For 10 crystals of four elements, the band gap and effective electron mass were calculated with Quantum ESPRESSO 7.5 at the LDA level and are given in the table. Structural relaxation had been carried out beforehand with PBE.

```json
[
  {"crystal": "BaSrAu4O8 (I-4)", "band gap (eV)": 1.391, "electron mass (mₑ)": 2.471},
  {"crystal": "Hf2SiGeO8 (I-4)", "band gap (eV)": 4.327, "electron mass (mₑ)": 1.203},
  {"crystal": "Ba2ZrTiO6 (Amm2)", "band gap (eV)": 2.716, "electron mass (mₑ)": 0.712},
  {"crystal": "KLiTa2O6 (Pmm2)", "band gap (eV)": 2.066, "electron mass (mₑ)": 0.469},
  {"crystal": "HfSi2SnO8 (I-4m2)", "band gap (eV)": 2.495, "electron mass (mₑ)": 0.409},
  {"crystal": "Li2CdGeO4 (C222_1)", "band gap (eV)": 2.306, "electron mass (mₑ)": 0.401},
  {"crystal": "PbSbAsO6 (P312)", "band gap (eV)": 1.882, "electron mass (mₑ)": 0.357},
  {"crystal": "HfSi2GeO8 (I-4m2)", "band gap (eV)": 1.215, "electron mass (mₑ)": 0.356},
  {"crystal": "AlGa2As2P (I-4m2)", "band gap (eV)": 0.865, "electron mass (mₑ)": 0.057},
  {"crystal": "AlIn2AsP2 (P3m1)", "band gap (eV)": 0.578, "electron mass (mₑ)": 0.048}
]
```

There is a tendency for the band gap to be larger in crystals whose effective electron mass is larger. This does not hold for BaSrAu4O8 and HfSi2SnO8: BaSrAu4O8 has the larger effective electron mass of the two, 2.471 mₑ compared with 0.409 mₑ, while its band gap of 1.391 eV is smaller than the 2.495 eV of HfSi2SnO8.

Calculations with LDA usually underestimate band gaps compared with measured values. Whether all of these crystals can actually be made is not shown by such calculations. Several exist only on paper.